Gold-doped crystals: calculated density of states near the Fermi level, distance to the site's neighbours and change in volume per atom

In this example we computed the density of states near the Fermi level, distance to the site's neighbours and change in volume per atom of 19 gold-doped crystals. Every calculation used PBE and was run in VASP.

\begin{tabular}{lrrrrr}
\hline
crystal & crystal structure & defect & DOS within 0.4 eV of the Fermi level (states/eV per atom) & mean distance to neighbours (Å) & change in volume (\%) \\
\hline
Ta & bcc & Au-doped, cell of 32 atoms & 1.18 & 2.90 & -0.251 \\
Ru & fcc & Au-doped, cell of 27 atoms & 1.06 & 2.76 & 0.961 \\
HfZn2 & cubic Laves & Au-doped, cell of 24 atoms & 0.91 & 2.65 & 0.928 \\
Fe3Co2Ni & P4/mmm & Au-doped, cell of 24 atoms & 0.88 & 2.64 & 2.086 \\
MnPt3 & Cu3Au type & Au-doped, cell of 32 atoms & 0.88 & 2.83 & 0.769 \\
TaCo2Ir & P4/mmm & Au-doped, cell of 32 atoms & 0.87 & 2.68 & 0.551 \\
Fe2Co2Ni3Pt & P4mm & Au-doped, cell of 32 atoms & 0.85 & 2.64 & 2.103 \\
Mo & bcc & Au-doped, cell of 32 atoms & 0.69 & 2.82 & 0.365 \\
AlNi & R-3m & Au-doped, +1.6\% biaxial strain in the (0001) plane, cell of 32 atoms & 0.49 & 2.72 & 1.099 \\
IrRuSi4 & P4/mmm & Au-doped, cell of 24 atoms & 0.43 & 2.60 & 2.164 \\
PdPtSi & half-Heusler & Au-doped, cell of 24 atoms & 0.43 & 2.54 & 1.053 \\
Cu3Pt & Cu3Au type & Au-doped, cell of 32 atoms & 0.41 & 2.70 & 1.559 \\
LiPd2Sn & Heusler & Au-doped, cell of 32 atoms & 0.40 & 2.78 & 0.927 \\
LiMgHgPd & F-43m & Au-doped, cell of 32 atoms & 0.34 & 2.79 & -0.775 \\
MnO & rock salt & Au-doped, cell of 32 atoms & 0.33 & 2.63 & 3.789 \\
In2FeS4 & spinel & Au-doped, cell of 28 atoms & 0.32 & 2.49 & 1.636 \\
Ir2P & antifluorite & Au-doped, cell of 24 atoms & 0.28 & 2.53 & 1.022 \\
CoNi2RuSi8 & P4/mmm & Au-doped, cell of 24 atoms & 0.27 & 2.55 & 3.832 \\
Al3Pd2 & P-3m1 & Au-doped, cell of 30 atoms & 0.24 & 2.77 & 0.711 \\
\hline
\end{tabular}

When we sorted the crystals by distance to the site's neighbours, the change in volume per atom mostly went the other way: where the distance to the site's neighbours was larger, the change in volume per atom was usually smaller. The trend breaks for Au-doped Fe2Co2Ni3Pt and Au-doped Ir2P. Although the distance to the site's neighbours of Au-doped Fe2Co2Ni3Pt is larger (2.64 Å, compared with 2.53 Å for Au-doped Ir2P), the change in volume per atom of Au-doped Fe2Co2Ni3Pt is larger (2.103 %, compared with 1.022 %).

Au-doped PdPtSi and Au-doped CoNi2RuSi8 had nearly the same distance to the site's neighbours (2.54 Å and 2.55 Å), but their change in volume per atom differed clearly: 1.053 % against 3.832 %. Looking down the change in volume per atom column, we found the largest value for Au-doped CoNi2RuSi8 (3.832 %) and the smallest for Au-doped LiMgHgPd (-0.775 %).